Each row of the table is one of 7 point defects in crystals that contain titanium, and the columns give the defect formation energy, outward shift of the neighbours and density of states near the Fermi level. These numbers were not measured but calculated, with rVV10 in the unnamed plane-wave code.

| crystal | crystal structure | defect | defect formation energy (eV) | mean outward shift of neighbours (Å) | DOS within 0.4 eV of the Fermi level (states/eV per atom) |
|---|---|---|---|---|---|
| TiMnSe3 | Cm | Ti vacancy, cell of 29 atoms | 2.42 | 0.03 | 0.52 |
| TiNb2PtS8 | P3m1 | Nb vacancy (site 1 of 2), cell of 35 atoms | 4.67 | -0.05 | 0.44 |
| Hf4TiSe10 | P-3m1 | Ti vacancy, cell of 59 atoms | 4.29 | 0.06 | 0.11 |
| TiWMo2Te8 | Imm2 | Te vacancy (site 3 of 4), cell of 23 atoms | 2.85 | -0.06 | 0.58 |
| TiMoSe2S2 | P3m1 | Se-on-S antisite (next to 3 Mo), cell of 24 atoms | 0.46 | 0.03 | 0.30 |
| Zr3TiTe7Se | P3m1 | Ti-on-Te antisite (site 2 of 7), cell of 36 atoms | 3.56 | -0.08 | 0.67 |
| Zr2TiSe4S2 | P3m1 | Se vacancy (site 2 of 4), cell of 35 atoms | 3.28 | 0.07 | 0.46 |

Among these crystals, the outward shift of the neighbours is largest for the Se vacancy in Zr2TiSe4S2, where it reaches 0.07 Å. It is smallest for the Ti-on-Te antisite in Zr3TiTe7Se, at -0.08 Å. As a rule, crystals with a larger outward shift of the neighbours have a lower density of states near the Fermi level, though the rule does not hold in every case. The Se vacancy in Zr2TiSe4S2 does not follow this pattern. Its outward shift of the neighbours of 0.07 Å is larger than the 0.03 Å of the Se-on-S antisite in TiMoSe2S2, yet its density of states near the Fermi level, 0.46 states/eV per atom, is higher than that of the Se-on-S antisite in TiMoSe2S2 (0.30 states/eV per atom). We treat the defects as neutral, and we give their energies for an exchange of atoms with the pure elements.